# Table of band gap and mean nearest-neighbour distance for crystals of space group R3m that contain phosphorus

Listed here are 9 crystals of space group R3m that contain phosphorus with their band gap and mean nearest-neighbour distance. The values were calculated with LDA, using VASP 6.6.1.

| crystal | band gap (eV) | mean nearest-neighbour distance (Å) |
|---|---|---|
| Ga5Sb2As2P | 0.0 | 2.453 |
| In5Sb2As2P | 0.0 | 2.637 |
| Ga5SbAs2P2 | 0.0 | 2.394 |
| TiCdAsP | 0.6 | 2.372 |
| Ga4InP5 | 1.1 | 2.349 |
| YAlAsP | 1.2 | 2.496 |
| Ga5AsP4 | 1.2 | 2.343 |
| Al3Ga2P5 | 1.3 | 2.346 |
| Ga3PO7 | 3.6 | 1.705 |

On the whole, the mean nearest-neighbour distance is smaller where the band gap is larger. One exception is YAlAsP: its band gap of 1.2 eV is larger than the 0.6 eV of TiCdAsP, but its mean nearest-neighbour distance, 2.496 Å, is larger than that of TiCdAsP, 2.372 Å. Averaged over the 3 crystals that contain antimony, the band gap is 0.0 eV. The remaining crystals average 1.5 eV.